**Results for crystals that contain germanium: volumes per atom**

Using the unnamed code at the PBEsol level, we calculated the volumes per atom of 11 crystals that contain germanium. The table summarizes the results. The mean atomic mass requires no calculation, as the formula determines it.

\begin{tabular}{lrrr}
\hline
crystal & structure & mean atomic mass (u) & volume per atom (Å³) \\
\hline
GeN2 & Pa-3 & 33.55 & 8.566 \\
MgCoGeO4 & Imma & 31.41 & 10.274 \\
ZrHfGe2O8 & I-4m2 & 45.25 & 11.666 \\
ZrHfSi3GeN8 & Pm & 38.48 & 12.415 \\
Mg2GeSnN4 & Pc & 37.00 & 12.851 \\
Ti3VSi3Ge & Pm & 43.93 & 14.163 \\
Ba2SiGeN4 & I-4 & 53.93 & 14.844 \\
CaNi2Ge2 & I4/mmm & 60.54 & 16.078 \\
Si3Ge6SnPb2 & P31m & 87.76 & 25.571 \\
ScGeBiTe4 & Cccm & 119.57 & 30.380 \\
Si5GeSb8 & Pm & 84.80 & 31.542 \\
\hline
\end{tabular}

Si5GeSb8 has the largest volume per atom in the table at 31.542 Å³, while GeN2 has the smallest at 8.566 Å³. A larger volume per atom mostly goes with a higher mean atomic mass. The trend does not hold for Mg2GeSnN4 and ZrHfGe2O8. Although the volume per atom of Mg2GeSnN4 is larger (12.851 Å³ versus 11.666 Å³), its mean atomic mass, 37.00 u, is lower than that of ZrHfGe2O8, 45.25 u. The 4 crystals that contain nitrogen have a mean volume per atom of 12.169 Å³, the others one of 19.953 Å³.